What follows are the calculated lattice parameter c and band gap of 7 crystals of space group P-4m2 that contain selenium. The method was PBE+D3, and the program was GPAW.

| crystal | c (Å) | band gap (eV) |
|---|---|---|
| Zn2SeS | 5.5159 | 1.6 |
| Cd2SeS | 5.9740 | 0.8 |
| Mg2SeS | 5.7697 | 2.9 |
| Cd2TeSe | 6.2694 | 0.5 |
| Hg2TeSe | 6.3166 | 0.0 |
| Zn2TeSe | 5.8521 | 1.0 |
| Pb2TeSe | 7.0492 | 0.4 |

In most cases, the crystals with the larger band gap show the smaller lattice parameter c. Mg2SeS and Zn2SeS go against this tendency. Mg2SeS has the larger band gap, 2.9 eV against 1.6 eV. Yet its lattice parameter c is larger, 5.7697 Å against 5.5159 Å. Moving one element down its group yields the series Zn2TeSe 5.8521 Å, Cd2TeSe 6.2694 Å, Hg2TeSe 6.3166 Å. The lattice parameter c goes up every time.